Maximum atomic spin moment and maximum gap near the Fermi level of tin-doped crystals

The table covers 11 tin-doped crystals. Their maximum atomic spin moment and maximum gap near the Fermi level were not measured but calculated, using PBEsol as implemented in GPAW.

\begin{tabular}{lrrrr}
\hline
crystal & crystal structure & defect & max. spin moment of an atom (μB) & max. gap near the Fermi level (eV) \\
\hline
LaYNb2O8 & C2 & Sn-doped, cell of 24 atoms & 0.13 & 3.461 \\
Na3VO4 & I-42m & Sn-doped, +2.4\% biaxial strain in the (001) plane, cell of 32 atoms & 0.10 & 3.400 \\
SrAs2O6 & P-31m & Sn-doped, cell of 27 atoms & 0.05 & 3.300 \\
CsAlO2 & Fd-3m & Sn-doped, cell of 32 atoms & 0.16 & 2.783 \\
Sc2AlInO6 & R3 & Sn-doped, cell of 40 atoms & 0.22 & 2.643 \\
MoPO5 & P4/n & Sn-doped, cell of 28 atoms & 0.58 & 2.259 \\
NaH & rock salt & Sn-doped, cell of 32 atoms & 0.14 & 1.750 \\
FePO4 & P2\_1/c & Sn-doped, cell of 24 atoms & 3.84 & 0.959 \\
CsRbSiAs2 & Ima2 & Sn-doped, cell of 30 atoms & 0.16 & 0.591 \\
Ni2SiO4 & spinel & Sn-doped, cell of 28 atoms & 1.58 & 0.353 \\
LaFeSb2O6 & R3 & Sn-doped, cell of 30 atoms & 3.86 & 0.325 \\
\hline
\end{tabular}

Where the maximum atomic spin moment was larger, the maximum gap near the Fermi level was mostly smaller. An example that did not follow was Sn-doped MoPO5 against Sn-doped CsRbSiAs2. The maximum atomic spin moment was 0.58 μB for Sn-doped MoPO5 and 0.16 μB for Sn-doped CsRbSiAs2, yet the maximum gap near the Fermi level of Sn-doped MoPO5 (2.259 eV) was larger than that of Sn-doped CsRbSiAs2 (0.591 eV).